# Table: density of states near the Fermi level, formation energy and volume per atom of crystals that contain indium

Here are density of states near the Fermi level, formation energy and volume per atom for 10 crystals that contain indium. None of these are measured. They were calculated with PBEsol in GPAW.

```
crystal,structure,DOS within 0.2 eV of the Fermi level (states/eV per atom),formation energy (eV/atom),volume per atom (Å³)
InBiS2,P-6m2,0.23,-0.119,27.683
Na2AlInCl6,P4/mmm,0.15,-1.238,27.669
In4Te,P-42_1c,0.52,0.003,27.302
InAu4Sn,C2,0.31,-0.122,19.360
InCd2PO2,I4/mmm,0.11,-0.512,17.032
InCuAg,P3m1,0.32,0.135,17.017
In2Cu3Ge,Amm2,0.35,0.142,16.211
In2Ni2Pd,P3m1,0.54,-0.213,16.100
GaInNi4Sn2,Pmmm,0.33,-0.174,14.528
InNi4Ge,P-6m2,0.59,-0.169,12.439
```

The density of states near the Fermi level ranges from 0.11 states/eV per atom for InCd2PO2 to 0.59 states/eV per atom for InNi4Ge. Compare volume per atom and density of states near the Fermi level. In most cases, the crystal with the larger volume per atom has the lower density of states near the Fermi level. The tendency does not hold for In4Te and InCuAg. The volume per atom is 27.302 Å³ for In4Te and 17.017 Å³ for InCuAg. The density of states near the Fermi level is 0.52 states/eV per atom for In4Te and 0.32 states/eV per atom for InCuAg, so higher for In4Te. Compare Na2AlInCl6 and In4Te. The volume per atom is almost equal (27.669 Å³, 27.302 Å³). The density of states near the Fermi level is not (0.15 states/eV per atom, 0.52 states/eV per atom). Consider the 3 crystals that contain nickel. On average their density of states near the Fermi level is 0.49 states/eV per atom. The remaining crystals average 0.28 states/eV per atom.